Calculations with rev-vdW-DF2 in VASP provided the work function and density of states near the Fermi level of 14 films with (110) faces, which are listed in the table below. Structural relaxation preceded these calculations and was performed with PBEsol.

<table>
<tr><th>crystal</th><th>crystal structure</th><th>film</th><th>work function (eV)</th><th>DOS within 0.2 eV of the Fermi level (states/eV per atom)</th></tr>
<tr><td>Ra(110)</td><td>–</td><td>11 Å, Ra at the surface</td><td>2.53</td><td>1.0</td></tr>
<tr><td>Al4Ni3(110)</td><td>C2/m</td><td>7.2 Å</td><td>4.27</td><td>0.5</td></tr>
<tr><td>Ac(110)</td><td>–</td><td>10 Å, Ac at the surface</td><td>2.99</td><td>1.8</td></tr>
<tr><td>Al2Cu(110)</td><td>antifluorite</td><td>8.1 Å</td><td>4.69</td><td>0.5</td></tr>
<tr><td>NiRh2(110)</td><td>–</td><td>8 Å, Ni at the surface</td><td>4.87</td><td>1.7</td></tr>
<tr><td>RaBa2(110)</td><td>–</td><td>11 Å, Ba at the surface</td><td>2.58</td><td>1.2</td></tr>
<tr><td>YSb(110)</td><td>rock salt</td><td>6.5 Å</td><td>4.16</td><td>0.4</td></tr>
<tr><td>Pd2Ir7Ru5Si14(110)</td><td>–</td><td>15 Å, Pd at the surface</td><td>4.95</td><td>0.6</td></tr>
<tr><td>Fe5Os2Si7(110)</td><td>–</td><td>14 Å, Os at the surface</td><td>4.98</td><td>0.4</td></tr>
<tr><td>SiSn3(110)</td><td>I-42d</td><td>5.6 Å</td><td>4.31</td><td>0.5</td></tr>
<tr><td>YAuPb(110)</td><td>half-Heusler</td><td>11.9 Å</td><td>4.14</td><td>0.5</td></tr>
<tr><td>Rh(110)</td><td>–</td><td>8 Å, Rh at the surface</td><td>4.81</td><td>1.6</td></tr>
<tr><td>Zr2AsN(110)</td><td>–</td><td>8 Å, As at the surface</td><td>3.76</td><td>0.5</td></tr>
<tr><td>Fe3Sn(110)</td><td>Fm-3m</td><td>8.4 Å</td><td>4.74</td><td>0.9</td></tr>
</table>

The values in the table reveal no clear connection between work function and density of states near the Fermi level. NiRh2(110) and Pd2Ir7Ru5Si14(110) differ little in work function (4.87 eV and 4.95 eV) but markedly in density of states near the Fermi level (1.7 states/eV per atom and 0.6 states/eV per atom). With 4.98 eV, the work function of Fe5Os2Si7(110) is the largest in the table. That of Ra(110), 2.53 eV, is the smallest. Averaged over the 3 crystals that contain silicon, the work function is 4.75 eV. For the remaining crystals the mean is 3.96 eV.